Here are 7 crystals of space group Immm with their Poisson's ratio, shear modulus, lattice parameter b and lattice parameter a. Every value was computed with MEAM, and the runs were done in LAMMPS 22 Jul 2025.

| crystal | Poisson's ratio | shear modulus (GPa) | b (Å) | a (Å) |
|---|---|---|---|---|
| Ni2Pd | 0.33 | 69.7 | 3.6268 | 2.62 |
| Co3Cu2 | 0.34 | 58.5 | 3.6004 | 2.51 |
| Ni6Pd | 0.31 | 80.8 | 3.5424 | 2.55 |
| Co2Ni5 | 0.30 | 89.9 | 3.5362 | 2.49 |
| Co2Ni3 | 0.31 | 88.8 | 3.5414 | 2.49 |
| Al6Co | 0.32 | 39.8 | 3.8107 | 2.83 |
| Cu4Pt | 0.36 | 48.3 | 3.5949 | 2.63 |

Sorting the table by Poisson's ratio shows that the shear modulus mostly goes the other way, so a higher Poisson's ratio tends to go with a lower shear modulus. Compare Co3Cu2 with Al6Co: the Poisson's ratio is higher for Co3Cu2 (0.34 against 0.32), while the shear modulus is higher (58.5 GPa against 39.8 GPa).

At the top of the range, the Poisson's ratio of Cu4Pt is highest, at 0.36. At the bottom sits Co2Ni5, with 0.30. The mean Poisson's ratio is 0.31 among the 4 crystals that contain nickel and 0.34 among the rest.